### Ionisation energy, band gap and electron affinity of films with (100) faces

The values in the table were obtained from PBE0@PBE calculations in GPAW and cover the ionisation energy, band gap and electron affinity of 10 films with (100) faces. The calculations started from crystal structures that had been relaxed with LDA.

```
crystal          crystal structure    film  ionisation energy (eV)  band gap (eV)  electron affinity (eV)
Ga2InAs3(100)                 Imm2   6.1 Å                     5.7            1.5                     4.2
Li2Bi2Se3S(100)               Imm2  14.0 Å                     5.5            1.8                     3.7
Al2InAs3(100)                I-4m2   4.1 Å                     6.1            3.0                     3.1
LiAgS(100)                    Cmcm   6.8 Å                     6.1            3.7                     2.3
SiGeO4(100)                 Pmn2_1   6.9 Å                     8.6            3.9                     4.8
ZnO(100)                  P4_2/mnm   5.6 Å                     7.2            4.0                     3.2
InHO2(100)                  Pmn2_1   6.5 Å                     8.4            4.3                     4.1
ZrHfO4(100)                   Pmmn   7.1 Å                     7.3            6.1                     1.1
HfO2(100)                 P4_2/nmc   7.0 Å                     7.2            6.2                     1.0
CO2(100)                  P4_12_12   4.0 Å                     9.6            7.5                     2.1
```

Crystals with a higher ionisation energy mostly had a larger band gap as well. SiGeO4(100) did not follow this tendency. Its ionisation energy was higher than that of HfO2(100) (8.6 eV against 7.2 eV), yet its band gap was smaller, at 3.9 eV against 6.2 eV. CO2(100) gave the highest ionisation energy of all the crystals listed (9.6 eV), and Li2Bi2Se3S(100) gave the lowest ionisation energy (5.5 eV). A mean ionisation energy of 8.1 eV was found for the 6 crystals that contain oxygen, and one of 5.8 eV for all others.